How crystals that contain sulfur compare in longitudinal speed of sound and elastic constant C13

Calculations with PBEsol in Quantum ESPRESSO supply the longitudinal speed of sound and elastic constant C13 of 9 crystals that contain sulfur, which the following table sets side by side. We take the mean atomic mass straight from each formula rather than from the calculations.

```json
[
  {"crystal": "ZrHfS4 (I-4m2)", "longitudinal speed of sound (km/s)": 4.618, "mean atomic mass (u)": 66, "C13 (GPa)": 23.6},
  {"crystal": "TiS (NiAs type)", "longitudinal speed of sound (km/s)": 7.957, "mean atomic mass (u)": 40, "C13 (GPa)": 109.5},
  {"crystal": "GeS (R3m)", "longitudinal speed of sound (km/s)": 4.808, "mean atomic mass (u)": 52, "C13 (GPa)": 32.5},
  {"crystal": "SrWS4 (I4_1/a)", "longitudinal speed of sound (km/s)": 3.502, "mean atomic mass (u)": 67, "C13 (GPa)": 29.0},
  {"crystal": "Cd3TeSeS (P3m1)", "longitudinal speed of sound (km/s)": 3.546, "mean atomic mass (u)": 96, "C13 (GPa)": 35.0},
  {"crystal": "Mg3TeSeS (P3m1)", "longitudinal speed of sound (km/s)": 4.498, "mean atomic mass (u)": 52, "C13 (GPa)": 30.7},
  {"crystal": "TiPbS3 (P4mm)", "longitudinal speed of sound (km/s)": 3.140, "mean atomic mass (u)": 70, "C13 (GPa)": 28.7},
  {"crystal": "Cd2SeS (P3m1)", "longitudinal speed of sound (km/s)": 3.831, "mean atomic mass (u)": 84, "C13 (GPa)": 41.1},
  {"crystal": "Cd2HgTeS2 (P3m1)", "longitudinal speed of sound (km/s)": 3.410, "mean atomic mass (u)": 103, "C13 (GPa)": 36.4}
]
```

No crystal here has a longitudinal speed of sound above that of TiS, 7.957 km/s, and none falls below that of TiPbS3, 3.140 km/s. Where the mean atomic mass is higher, the longitudinal speed of sound tends to be lower. The trend does not hold for Cd3TeSeS and TiPbS3. The mean atomic mass of Cd3TeSeS (96 u) exceeds that of TiPbS3 (70 u), while the longitudinal speed of sound of Cd3TeSeS (3.546 km/s) is higher than the 3.140 km/s of TiPbS3.